### Distance to the site's neighbours and change in volume per atom of arsenic-doped crystals from calculation

Here you find 7 arsenic-doped crystals with their distance to the site's neighbours and change in volume per atom, each calculated with r2SCAN in the unnamed plane-wave code.

| crystal | crystal structure | defect | mean distance to neighbours (Å) | change in volume (%) |
|---|---|---|---|---|
| W3Si5Ge | Fmm2 | As-doped, cell of 27 atoms | 2.6661 | 0.95 |
| CdHgTeSe | R3m | As-doped, cell of 28 atoms | 2.5823 | -0.67 |
| RuWSi | P-62m | As-doped, cell of 27 atoms | 2.3496 | 0.69 |
| Si2Ge5Sn | P3m1 | As-doped, cell of 32 atoms | 2.5037 | -0.99 |
| AlP | NiAs type | As-doped, −0.5% biaxial strain in the (0001) plane, cell of 72 atoms | 2.5617 | 0.17 |
| NaFeO2 | R-3m | As-doped, cell of 28 atoms | 2.3256 | 5.46 |
| GaSb | zinc blende | As-doped, cell of 32 atoms | 2.7908 | 1.35 |

In this table the change in volume per atom does not follow the distance to the site's neighbours in any clear way. As-doped NaFeO2 has the largest change in volume per atom in the table, 5.46 %, and As-doped Si2Ge5Sn has the smallest, -0.99 %.